The table lists the change in volume per atom and distance to the site's neighbours of 13 point defects in crystals that contain aluminium, calculated with EAM in LAMMPS.

```
crystal      crystal structure                                             defect  change in volume (%)  mean distance to neighbours (Å)
Al5Cu3                      Pm                                           8.33% Ag                   0.9                             2.81
Al4Cu                   I4/mmm                         Ni-doped, cell of 25 atoms                  -0.2                             2.75
TaAlCo2                Heusler                         Ni-doped, cell of 32 atoms                   0.0                             2.61
AlNi                      R-3m                                             25% Co                   2.9                             2.62
Al2CuAg                   P4mm                         Au-doped, cell of 32 atoms                   0.0                             2.81
Mg2Al5                  I4/mmm                         Ag-doped, cell of 35 atoms                  -1.0                             2.97
Al                         fcc                                           6.25% Ta                   0.0                             2.86
Al4Ag                    P-6m2                                           16.7% Pb                   4.1                             3.14
MgAl7                     R-3m                         Ag-doped, cell of 32 atoms                  -1.2                             2.96
Al3Cu3AgPt5               P2/m                                             20% Au                   1.9                             2.76
AlFe3                    Fm-3m                                             25% Pb                   6.6                             2.69
Al6Ag                     C2/m                                           16.7% Pb                  18.7                             3.25
AlNiCu2                   P2/m  12.5% Au, +3.6% biaxial strain in the (010) plane                   2.3                             2.67
```

No crystal in the table exceeds the distance to the site's neighbours of Al6Ag with 16.7% Pb, 3.25 Å, and none falls below that of Ni-doped TaAlCo2, 2.61 Å. Across these crystals, the distance to the site's neighbours varies without a clear dependence on the change in volume per atom. Averaged over the 4 crystals that contain silver, the distance to the site's neighbours is 2.99 Å. For the remaining crystals it is 2.77 Å.